Crystals of space group P4/mmm that contain hydrogen: formation energy, density and lattice parameter a

Below are 7 crystals of space group P4/mmm that contain hydrogen. The formation energy, density and lattice parameter a in the table come from PET-OMAD-S calculations run in UPET.

```
crystal  formation energy (eV/atom)  density (g/cm³)  a (Å)
RbLiH2                        −0.03            2.073  3.768
RbKH2                         −0.19            2.175  4.087
RbNaH2                        −0.10            2.199  3.893
SiH2Se                         0.19            3.361  3.354
SiTeH2                         0.22            4.236  3.372
ZnCuH2                         0.46            6.672  3.605
Cd2AsH                         0.17            7.014  4.376
```

There is a tendency for the density to be higher where the formation energy is higher. Compare SiTeH2 with Cd2AsH: at 0.22 eV/atom against 0.17 eV/atom, the formation energy of SiTeH2 is higher, while its density of 4.236 g/cm³ is lower than the 7.014 g/cm³ of Cd2AsH.